This table holds the defect formation energy and maximum shift of a host atom of 11 point defects in crystals that contain yttrium. All values were computed in UPET 0.3.1 at the PET-OMAD-S level.

```
crystal,crystal structure,defect,defect formation energy (eV),max. shift of a host atom (Å)
Y2Sc2Si3,P-6m2,"Y vacancy (3-fold site), cell of 27 atoms",3.19,0.32
YInN2,P4/mmm,"In-on-Y antisite, cell of 32 atoms",3.77,0.06
YC6,P6_3/mmc,"C interstitial, cell of 43 atoms",2.37,0.69
Y5Ge3,P6_3/mcm,"Xe interstitial, cell of 33 atoms",3.70,0.32
YB6,Pm-3m,"B interstitial, cell of 29 atoms",3.49,0.65
YSc5N6,P-3m1,"Li interstitial, cell of 37 atoms",2.16,0.22
YSb,rock salt,"Li interstitial, cell of 33 atoms",0.04,0.20
YIr2,cubic Laves,"Ir-on-Y antisite, cell of 24 atoms",1.23,0.18
Y3Pd4,R-3,"N interstitial, cell of 29 atoms",-0.46,0.21
YPtSb,half-Heusler,"Sb-on-Y antisite, cell of 24 atoms",3.61,0.05
LaYZn5Pd5,P3m1,"Zn-on-Pd antisite (next to 3 La, 3 Pd and 6 Zn), cell of 36 atoms",0.66,0.05
```

There is no clear connection here between the maximum shift of a host atom and the defect formation energy.